**Table of mean nearest-neighbour distance and elastic constant C13 for crystals of two elements**

The table lists the mean nearest-neighbour distance and elastic constant C13 of 8 crystals of two elements, calculated with r2SCAN+D3(BJ) in VASP 6.6.1.

```
crystal,structure,mean nearest-neighbour distance (Å),C13 (GPa)
HgBr,I4/mmm,2.5886,16
TaS2,CdI2 type,2.4649,12
AuBr,P4_2/ncm,2.4731,14
SiS2,P4_2/nmc,2.1446,10
CdSe,wurtzite,2.6451,40
PdTe2,CdI2 type,2.7096,41
ZrS2,CdI2 type,2.5622,9
InAs,wurtzite,2.6304,32
```

The mean nearest-neighbour distance is largest for PdTe2 and smallest for SiS2, at 2.7096 Å and 2.1446 Å. Mean nearest-neighbour distance and elastic constant C13 tend to rise together: a larger mean nearest-neighbour distance mostly means a higher elastic constant C13. Against this, ZrS2 has a larger mean nearest-neighbour distance than TaS2 (2.5622 Å against 2.4649 Å) but a lower elastic constant C13 (9 GPa against 12 GPa).